### Crystals that contain barium and their mean nearest-neighbour distance, density and net spin moment per atom

I calculated the mean nearest-neighbour distance, density and net spin moment per atom of 12 crystals that contain barium with PBE, running VASP, and set out the values in the table below. Some of these crystals exist only on paper, and calculations of this kind cannot settle whether all of them can be made.

| crystal | structure | mean nearest-neighbour distance (Å) | density (g/cm³) | net moment per atom (μB) |
|---|---|---|---|---|
| Ba2VAlSe6 | P4/mmm | 2.711 | 5.342 | 0.067 |
| BaNi2AsP | P4mm | 2.521 | 6.152 | 0.090 |
| Ba2MnMoO6 | Fm-3m | 2.165 | 6.187 | 0.481 |
| BaSrMn2O6 | P6_3/mmc | 2.102 | 5.648 | 0.600 |
| Ba3SrMn4O12 | P-3m1 | 2.110 | 5.851 | 0.600 |
| BaFeAgAs2 | I-4m2 | 2.751 | 6.458 | 0.000 |
| BaFeSbF | P4/nmm | 2.629 | 6.002 | 0.000 |
| Ba2TaMnO6 | P4/mmm | 2.159 | 7.348 | 0.400 |
| BaMn2P2 | I4/mmm | 2.486 | 5.539 | 0.583 |
| BaTiAl4Au4 | P4mm | 2.685 | 8.693 | 0.092 |
| Ba2CeNbO6 | P4/mmm | 2.254 | 6.191 | 0.030 |
| BaRu2PbO6 | Imm2 | 2.138 | 8.191 | 0.381 |

I find that net spin moment per atom and mean nearest-neighbour distance tend to move in opposite directions: where the net spin moment per atom is larger, the mean nearest-neighbour distance is usually smaller. I note an exception in BaMn2P2 and BaRu2PbO6. Although BaMn2P2 has a larger net spin moment per atom (0.583 μB) than BaRu2PbO6 (0.381 μB), its mean nearest-neighbour distance of 2.486 Å is larger than the 2.138 Å found for BaRu2PbO6. Averaged over the 5 crystals that contain manganese, the net spin moment per atom is 0.533 μB. For the remaining crystals the mean is 0.094 μB.